### Mean nearest-neighbour distance, formation energy and density of crystals of three elements

The table below lists the mean nearest-neighbour distance, formation energy and density of 16 crystals of three elements, calculated with PET-OMAD-S in UPET 0.3.1.

```
crystal,structure,mean nearest-neighbour distance (Å),formation energy (eV/atom),density (g/cm³)
MgBe9Ga2,P-62m,2.299,0.32,3.084
HfTi2Si3,Cmmm,2.603,-0.56,6.504
CsZn4As3,P4/mmm,2.656,-0.28,5.707
TiV2B6,R-3m,1.915,-0.90,5.023
WMo3N2,Imm2,2.091,-0.38,11.620
La4Se3S,Pm-3m,2.991,-1.91,6.398
SiPbC2,P3m1,2.007,0.86,7.681
BiSbSe3,Immm,2.870,-0.13,7.196
Ta5Sb3As,Cm,2.720,-0.29,12.486
ZrVW,Imma,2.770,-0.08,10.591
La2H2C,I-4m2,2.361,-0.05,3.875
CuAg3Br4,Pm-3m,2.796,-0.29,6.711
Rb2PbCl6,Fm-3m,2.777,-1.34,3.691
Ba2MgN2,I4/mmm,2.237,-0.43,4.645
Mg2AsI,P3m1,2.609,-0.63,3.336
Zn5CdSe6,P3m1,2.454,-0.64,5.427
```

The mean nearest-neighbour distance and the formation energy do not appear to be related in any clear way for these crystals. Of the crystals in the table, La4Se3S has the largest mean nearest-neighbour distance (2.991 Å) and TiV2B6 the smallest mean nearest-neighbour distance (1.915 Å). Compare ZrVW and Rb2PbCl6. Their mean nearest-neighbour distances are close, 2.770 Å and 2.777 Å, yet their formation energies are not: −0.08 eV/atom for ZrVW against −1.34 eV/atom for Rb2PbCl6.